## Films with (100) faces: density of states near the Fermi level and work function

Below are density of states near the Fermi level and work function for 8 films with (100) faces, as obtained from calculations with PBEsol in Quantum ESPRESSO 7.5.

```
crystal        crystal structure                     film  DOS within 0.2 eV of the Fermi level (states/eV per atom)  work function (eV)
Al2InCu3(100)                  –  11 Å, In at the surface                                                      0.322                 4.2
Ti3CN2(100)                 C2/m                   13.5 Å                                                      0.338                 3.7
TaNb3O8(100)                Cmmm                    6.9 Å                                                      0.374                 4.0
InAu3(100)                     –   7 Å, Au at the surface                                                      0.432                 4.9
CuSe2(100)                  Pnnm                    7.4 Å                                                      0.597                 5.0
TiSi2(100)                     –   7 Å, Ti at the surface                                                      0.636                 4.0
TiMoN(100)                  Imma                    4.1 Å                                                      0.991                 3.6
Ni6SiSe2(100)               I4mm                    3.5 Å                                                      1.081                 4.7
```

Ni6SiSe2(100) has the highest density of states near the Fermi level, at 1.081 states/eV per atom. Al2InCu3(100) has the lowest, at 0.322 states/eV per atom. Within this set, work function does not follow density of states near the Fermi level in any clear way.